This table collects calculated distance to the site's neighbours and change in volume per atom for 13 point defects in crystals that contain cadmium, obtained with MACE-MPA-0 in MACE.

```
crystal	crystal structure	defect	mean distance to neighbours (Å)	change in volume (%)
Al7Cd	P2/m	2.38% Zn	2.8778	-0.1
Zn3Cd2Te2S3	R3m	16.7% In	2.7214	0.3
CdPbTe2	R-3m	14.3% Bi	3.1621	1.7
Zn3CdS4	P3m1	12.5% Bi	2.7470	5.1
Zn2CdHgS4	R3m	6.25% P	2.3639	0.1
Cd2HgS3	P3m1	Cu-doped, cell of 24 atoms	2.3357	-3.1
CdAs2	I4_122	6.25% Ge, +1% biaxial strain in the (001) plane	2.6039	0.2
MgCdSn2O6	R3	Ga-doped, cell of 40 atoms	2.0556	-1.0
Cd3TeSe2	P3m1	As-doped, cell of 24 atoms	2.6065	-1.6
MgCd3O4	Amm2	La-doped, cell of 32 atoms	2.2985	3.9
Cd3Hg3Te4Se2	Cm	Au-doped, cell of 24 atoms	2.7417	-1.3
ZnCdO2	Cm	25% Mn, +3% biaxial strain in the (10-10) plane	2.1221	1.2
ZnCdHg2Te4	Pmm2	6.25% As	2.5529	-1.6
```

Within this table, the change in volume per atom cannot be read from the distance to the site's neighbours. Zn3CdS4 with 12.5% Bi has the largest change in volume per atom in the set, 5.1 %, while Cu-doped Cd2HgS3 has the smallest change in volume per atom, −3.1 %. A similar distance to the site's neighbours does not imply a similar change in volume per atom: Zn3Cd2Te2S3 with 16.7% In and Zn3CdS4 with 12.5% Bi have distances to the site's neighbours of 2.7214 Å and 2.7470 Å but changes in volume per atom of 0.3 % and 5.1 %.